In this table you will find 13 point defects in crystals that contain tellurium. I computed their density of states near the Fermi level and change in volume per atom with rVV10, running the unnamed code.

```
crystal      crystal structure                                                               defect  DOS within 0.4 eV of the Fermi level (states/eV per atom)  change in volume (%)
MnGe2Te4                  R-3m                                           Bi-doped, cell of 28 atoms                                                      0.417                 3.657
SnPbTeSe2                  R3m                                           Sb-doped, cell of 35 atoms                                                      0.488                -0.035
PtMoTe4                  P-6m2                                           Nb-doped, cell of 24 atoms                                                      0.462                 0.360
TiVP2Te6                    C2                                                             16.7% Se                                                      0.598                 0.968
ZrSnTe4                  P-3m1                                           In-doped, cell of 24 atoms                                                      0.465                -0.423
V2Mo2Te7Se                P3m1                                                             16.7% Fe                                                      0.456                -0.474
Zr3TiTe7Se                P3m1                                           Bi-doped, cell of 36 atoms                                                      0.514                -0.215
HgSnTeSe                    Pm  Al-doped, −1.6% biaxial strain in the (100) plane, cell of 32 atoms                                                      0.336                -0.670
InGe2SbTe5                P3m1                                            B-doped, cell of 36 atoms                                                      0.333                -0.490
Hf3Te2                  I4/mmm                                                                10% S                                                      0.616                -1.631
Sc2GeTe2Se2                R3m                                           Br-doped, cell of 28 atoms                                                      0.303                 0.014
Hf3TaTeSe7                P3m1                                           Nb-doped, cell of 48 atoms                                                      0.295                 0.026
ZrPtTeS3                  P3m1                                                             16.7% As                                                      0.345                 0.923
```

Of the crystals in the table, Bi-doped MnGe2Te4 has the largest change in volume per atom (3.657 %) and Hf3Te2 with 10% S the smallest (-1.631 %). A plot of change in volume per atom against density of states near the Fermi level for these crystals would show no clear trend. The mean change in volume per atom is 1.060 % for the 3 crystals that contain germanium and -0.117 % for all others.